A table of density of states near the Fermi level and Fermi velocity for crystals of space group P4/mmm that contain tungsten

We calculated the density of states near the Fermi level and Fermi velocity of 17 crystals of space group P4/mmm that contain tungsten with PBE, using FLEUR, and collected the results in the table. The structures used here come from an earlier relaxation with PBEsol, a different method. You can get the mean atomic mass from the formula alone, without any calculation of the crystal.

```
crystal	DOS within 0.2 eV of the Fermi level (states/eV per atom)	mean atomic mass (u)	mean Fermi velocity (×10⁵ m/s)
TaW2Mo	0.378	161.1	7.9
TaNbW2	0.648	160.4	7.0
TaWCN	0.509	97.7	6.5
TiWN2	0.505	64.9	6.5
ZrWN2	0.504	75.8	6.2
HfWN2	0.505	97.6	6.1
TaVW2	0.750	149.9	5.9
WMoN2	0.663	77.0	5.7
Ta3W	1.047	181.7	5.7
TiTaW2	1.196	149.1	4.9
NiWSi2	0.456	74.7	4.8
WMo3	0.542	117.9	4.8
TiIr2W	0.843	154.0	4.5
TiCu2W	1.032	89.7	3.3
Ti3W	1.753	81.9	3.0
HfCo2W	0.946	120.0	3.0
Co2AgW	1.307	102.4	2.1
```

There is a clear tendency in the table. Crystals whose density of states near the Fermi level is higher usually have a Fermi velocity that is lower. An exception is TaNbW2: its density of states near the Fermi level is higher than that of NiWSi2 (0.648 states/eV per atom against 0.456 states/eV per atom), yet its Fermi velocity is higher (7.0 ×10⁵ m/s against 4.8 ×10⁵ m/s). A series in which one element moves down its group shows the Fermi velocity decreasing at every step: TiWN2 6.5 ×10⁵ m/s, ZrWN2 6.2 ×10⁵ m/s, HfWN2 6.1 ×10⁵ m/s. A similar density of states near the Fermi level does not mean a similar Fermi velocity. Ta3W and TiCu2W have a density of states near the Fermi level of 1.047 states/eV per atom and 1.032 states/eV per atom, but a Fermi velocity of 5.7 ×10⁵ m/s and 3.3 ×10⁵ m/s. TaW2Mo has the highest Fermi velocity, 7.9 ×10⁵ m/s, and Co2AgW the lowest, 2.1 ×10⁵ m/s.